The following table gives volume per atom, minimum direct gap and density for 13 crystals of three elements. The values were obtained with r2SCAN, as implemented in the unnamed plane-wave code. The mean atomic mass is derived from the composition and does not depend on the calculations.

| crystal | structure | volume per atom (Å³) | mean atomic mass (u) | minimum direct gap (eV) | density (g/cm³) |
|---|---|---|---|---|---|
| CsGeI3 | cubic perovskite | 41.7 | 117 | 0.58 | 4.67 |
| Cd2HgSe3 | P3m1 | 29.1 | 110 | 0.30 | 6.30 |
| GeSnS4 | I-4 | 26.5 | 53 | 2.59 | 3.33 |
| KTaS3 | R3c | 23.2 | 63 | 1.00 | 4.54 |
| Ga4SbP3 | R3m | 22.2 | 62 | 0.18 | 4.61 |
| Mg2SnS3 | P-3m1 | 20.0 | 44 | 1.90 | 3.64 |
| ZnBeSe2 | Pmn2_1 | 19.8 | 58 | 2.91 | 4.87 |
| Y2GaN3 | P3m1 | 15.9 | 48 | 1.31 | 5.02 |
| K2CO3 | P2_1/c | 15.5 | 23 | 4.57 | 2.47 |
| ScAgO2 | R-3m | 13.8 | 46 | 3.26 | 5.57 |
| GaInN2 | P4/nmm | 11.2 | 53 | 1.60 | 7.91 |
| NaPN2 | I-42d | 10.7 | 20 | 5.45 | 3.17 |
| HfSiO4 | Cmmm | 10.1 | 45 | 2.42 | 7.39 |

Crystals with a higher mean atomic mass mostly have a larger volume per atom as well. GaInN2 does not follow this tendency: its mean atomic mass is higher than that of Mg2SnS3 (53 u compared with 44 u), yet its volume per atom is smaller (11.2 Å³ compared with 20.0 Å³).